**Computed values for crystals of space group P-31m: density, mean nearest-neighbour distance, lattice parameter c and band gap**

For 9 crystals of space group P-31m I ran vdW-DF-C09 calculations in SIESTA 5.4.2. The table shows the resulting density, mean nearest-neighbour distance, lattice parameter c and band gap.

```json
[
  {"crystal": "TiCl3", "density (g/cm³)": 2.93, "mean nearest-neighbour distance (Å)": 2.41, "c (Å)": 5.777, "band gap (eV)": 0.000},
  {"crystal": "HfCl3", "density (g/cm³)": 5.19, "mean nearest-neighbour distance (Å)": 2.50, "c (Å)": 5.919, "band gap (eV)": 0.000},
  {"crystal": "ZrCl3", "density (g/cm³)": 3.50, "mean nearest-neighbour distance (Å)": 2.53, "c (Å)": 5.932, "band gap (eV)": 0.000},
  {"crystal": "Tl2MoO6", "density (g/cm³)": 8.53, "mean nearest-neighbour distance (Å)": 2.01, "c (Å)": 4.487, "band gap (eV)": 0.854},
  {"crystal": "MgCd2Cl6", "density (g/cm³)": 3.65, "mean nearest-neighbour distance (Å)": 2.56, "c (Å)": 5.742, "band gap (eV)": 3.817},
  {"crystal": "SnCl3", "density (g/cm³)": 3.51, "mean nearest-neighbour distance (Å)": 2.66, "c (Å)": 5.773, "band gap (eV)": 0.000},
  {"crystal": "Mg2CdCl6", "density (g/cm³)": 3.04, "mean nearest-neighbour distance (Å)": 2.54, "c (Å)": 5.756, "band gap (eV)": 4.268},
  {"crystal": "Al2MoO6", "density (g/cm³)": 4.82, "mean nearest-neighbour distance (Å)": 1.91, "c (Å)": 4.259, "band gap (eV)": 1.556},
  {"crystal": "In2MoO6", "density (g/cm³)": 6.50, "mean nearest-neighbour distance (Å)": 1.99, "c (Å)": 4.423, "band gap (eV)": 1.851}
]
```

Crystals with a larger band gap mostly have a smaller lattice parameter c, though not in every case. It doesn't hold for every pair. For Mg2CdCl6 I get a band gap of 4.268 eV and a lattice parameter c of 5.756 Å, for Al2MoO6 a band gap of 1.556 eV and a lattice parameter c of 4.259 Å, so Mg2CdCl6 has the larger band gap but its lattice parameter c is larger.